This table contains 18 crystals of space group P6_3/mmc and their density and volume per atom, each calculated with SevenNet-l3i5 in SevenNet.

| crystal | density (g/cm³) | volume per atom (Å³) |
|---|---|---|
| Li3P | 1.460 | 14.727 |
| TiO2 | 1.783 | 24.790 |
| LiBC | 2.149 | 7.666 |
| GeO2 | 2.720 | 21.291 |
| AlN | 3.448 | 9.870 |
| Al5Cu2 | 4.148 | 14.983 |
| AgCl | 4.539 | 26.217 |
| Ti2GaC | 5.349 | 13.773 |
| LaAgO2 | 5.843 | 19.807 |
| TiZn2 | 6.494 | 15.225 |
| Nd | 6.727 | 35.604 |
| Co2Si | 7.494 | 10.780 |
| InCu2 | 8.677 | 15.431 |
| CoNiGe | 8.994 | 11.709 |
| AlRh3 | 9.852 | 14.145 |
| NbRu3 | 10.991 | 14.961 |
| ReB2 | 12.489 | 9.211 |
| Ru3W | 13.995 | 14.448 |

Sorting by the volume per atom does not bring the density into any recognizable order. For the densities reported here, the mean atomic mass (in u) is divided by the volume per atom (in Å³), and the quotient is multiplied by 1.6605 to obtain g/cm³. Crystals that contain oxygen, 3 in number, average a density of 3.449 g/cm³. The rest average 7.120 g/cm³. The volume per atom of Al5Cu2 (14.983 Å³) is close to that of NbRu3 (14.961 Å³), whereas the density differs markedly, at 4.148 g/cm³ and 10.991 g/cm³.